**The density, maximum zone-centre phonon frequency without LO shift and formation energy of crystals that contain gallium**

This table gives 9 crystals that contain gallium and their density, maximum zone-centre phonon frequency without LO shift and formation energy. All values come from PBE+D3(BJ) calculations run in GPAW 26.7.0.

| crystal | structure | density (g/cm³) | max. phonon at Γ, no LO shift (cm⁻¹) | formation energy (eV/atom) |
|---|---|---|---|---|
| NbGaSe2S2 | Pm | 4.943 | 348 | -0.68 |
| GaInS2 | P-6m2 | 4.324 | 343 | -0.65 |
| GaInS2 | P-3m1 | 4.329 | 331 | -0.64 |
| Ga3InSeS3 | P3m1 | 4.384 | 349 | -0.64 |
| Ga7InTe3Se5 | P3m1 | 5.268 | 298 | -0.44 |
| Ga4Te3Se | P3m1 | 5.375 | 291 | -0.36 |
| GaTe | P-6m2 | 5.498 | 286 | -0.31 |
| GaInTe2 | P-3m1 | 5.641 | 247 | -0.28 |
| GaBP2 | P3m1 | 3.740 | 712 | -0.12 |

The density and the maximum zone-centre phonon frequency without LO shift tend to move in opposite directions. A higher density usually goes with a lower maximum zone-centre phonon frequency without LO shift. NbGaSe2S2 and GaInS2 (P-3m1) are an exception. NbGaSe2S2 has the higher density (4.943 g/cm³ against 4.329 g/cm³). Yet its maximum zone-centre phonon frequency without LO shift is higher, at 348 cm⁻¹ against 331 cm⁻¹. Among these crystals, the maximum zone-centre phonon frequency without LO shift is highest for GaBP2 and lowest for GaInTe2. The values are 712 cm⁻¹ and 247 cm⁻¹.